## Results for crystals of space group P1: band gap and density

For 13 crystals of space group P1 we calculated the band gap and density with PBEsol in VASP, and the results are in the table below.

| crystal | band gap (eV) | density (g/cm³) |
|---|---|---|
| ZnGa2S4 | 1.71 | 3.89 |
| Na2ZnSnO4 | 1.37 | 5.29 |
| PdPt3Te7Se | 0.00 | 9.93 |
| Th2Pb2IBr11 | 2.93 | 5.33 |
| Nb4As3PO16 | 2.38 | 4.69 |
| Ga5SbAs2N2 | 0.00 | 5.93 |
| Li3AlGa2S3O3 | 2.39 | 3.55 |
| Si2Bi3PO14 | 0.54 | 6.06 |
| NaCa2LiSi2H2O8 | 4.75 | 2.75 |
| TaNb3N4O4 | 1.60 | 7.60 |
| Al2GaAs2P | 1.27 | 3.83 |
| HfSnSe3S | 0.00 | 7.07 |
| Zr3Hf3O2 | 0.00 | 10.24 |

Zr3Hf3O2 comes out with the highest density, at 10.24 g/cm³, while NaCa2LiSi2H2O8 has the lowest density, at 2.75 g/cm³. On the whole, the band gap and the density move in opposite directions: a larger band gap tends to come with a lower density. Th2Pb2IBr11 and Al2GaAs2P do not follow this. The band gap of Th2Pb2IBr11 is larger (2.93 eV versus 1.27 eV), but its density of 5.33 g/cm³ is higher than the 3.83 g/cm³ of Al2GaAs2P. Likewise, TaNb3N4O4 has the larger band gap when set against Ga5SbAs2N2 (1.60 eV and 0.00 eV), yet its density is higher, with 7.60 g/cm³ for TaNb3N4O4 and 5.93 g/cm³ for Ga5SbAs2N2. Averaged over the 4 crystals that contain gallium, the density is 4.30 g/cm³. For the rest it is 6.55 g/cm³.